Below are the effective hole mass, effective electron mass and band gap of 14 crystals of three elements. None of these values is measured: each was calculated with mBJ, using VASP. Each crystal structure was first relaxed with LDA, and the calculations were then performed on the relaxed structures.

| crystal | structure | hole mass (mₑ) | electron mass (mₑ) | band gap (eV) |
|---|---|---|---|---|
| Sr3P2O8 | R-3m | 2.4 | 2.1 | 7.63 |
| AlGaO3 | R3c | 1.7 | 0.4 | 6.18 |
| Al5GaN6 | P31m | 0.8 | 0.3 | 5.10 |
| MgZn2S3 | Imm2 | 0.7 | 0.3 | 4.26 |
| MgZn2Se3 | Imm2 | 0.5 | 0.2 | 3.29 |
| GeSnO3 | Amm2 | 1.4 | 0.4 | 2.64 |
| LiAlSe2 | R-3m | 0.5 | 0.4 | 2.27 |
| TiSiO4 | Cmmm | 1.9 | 1.1 | 2.23 |
| Mg3Cd5O8 | Pm | 1.3 | 0.4 | 1.93 |
| Sc3In2N5 | Immm | 0.6 | 0.4 | 1.90 |
| Pb4Se3S | Imm2 | 0.3 | 0.3 | 1.66 |
| In3BN4 | Cm | 0.4 | 0.2 | 0.89 |
| LiAlTe2 | R-3m | 0.4 | 0.3 | 0.60 |
| SiSnC3 | R3m | 0.4 | 0.2 | 0.52 |

The effective hole mass ranges from 0.3 mₑ for Pb4Se3S to 2.4 mₑ for Sr3P2O8. There is a general tendency for the effective hole mass to rise with the effective electron mass: a larger effective electron mass mostly goes with a larger effective hole mass. Compare LiAlSe2 with Al5GaN6: LiAlSe2 has the larger effective electron mass (0.4 mₑ against 0.3 mₑ) but the smaller effective hole mass (0.5 mₑ against 0.8 mₑ).